The table below lists the work function and surface energy of 11 films with (100) faces, as calculated with r2SCAN in the unnamed code.

```json
[
  {"crystal": "MgZnO2(100)", "crystal structure": "Cmmm", "film": "15.7 Å", "work function (eV)": 6.025, "surface energy (J/m²)": 3.19},
  {"crystal": "MgZn4O5(100)", "crystal structure": "C2/m", "film": "8.7 Å", "work function (eV)": 4.909, "surface energy (J/m²)": 2.25},
  {"crystal": "HfCo2Si2(100)", "crystal structure": "I4/mmm", "film": "3.7 Å", "work function (eV)": 4.728, "surface energy (J/m²)": 2.57},
  {"crystal": "NiRuSi2(100)", "crystal structure": "Pmn2_1", "film": "9.0 Å", "work function (eV)": 4.695, "surface energy (J/m²)": 2.17},
  {"crystal": "TiTaSi2Ge2(100)", "crystal structure": "C2", "film": "10.6 Å", "work function (eV)": 4.330, "surface energy (J/m²)": 1.79},
  {"crystal": "TiSiGe(100)", "crystal structure": "C2/c", "film": "10.6 Å", "work function (eV)": 4.283, "surface energy (J/m²)": 1.67},
  {"crystal": "LaRu2As2(100)", "crystal structure": "I4/mmm", "film": "6.3 Å", "work function (eV)": 4.055, "surface energy (J/m²)": 1.61},
  {"crystal": "TiGe2(100)", "crystal structure": "Fddd", "film": "8.7 Å", "work function (eV)": 4.033, "surface energy (J/m²)": 1.52},
  {"crystal": "Ta8W(100)", "crystal structure": "I4/mmm", "film": "9.8 Å", "work function (eV)": 3.801, "surface energy (J/m²)": 2.72},
  {"crystal": "YCu2(100)", "crystal structure": "Imma", "film": "6.4 Å", "work function (eV)": 3.657, "surface energy (J/m²)": 1.45},
  {"crystal": "Ba2CuO3(100)", "crystal structure": "Immm", "film": "5.6 Å", "work function (eV)": 2.882, "surface energy (J/m²)": 1.42}
]
```

No crystal in the table exceeded MgZnO2(100) in surface energy (3.19 J/m²), and none fell below Ba2CuO3(100) (1.42 J/m²). The table showed a tendency for the work function to be larger in crystals where the surface energy was higher.

This tendency did not hold for Ta8W(100) and TiTaSi2Ge2(100). Although Ta8W(100) had the higher surface energy (2.72 J/m² against 1.79 J/m²), its work function of 3.801 eV was smaller than the 4.330 eV of TiTaSi2Ge2(100). For the 3 crystals in the table that contain germanium, the surface energy averaged 1.66 J/m². The remaining crystals averaged 2.17 J/m².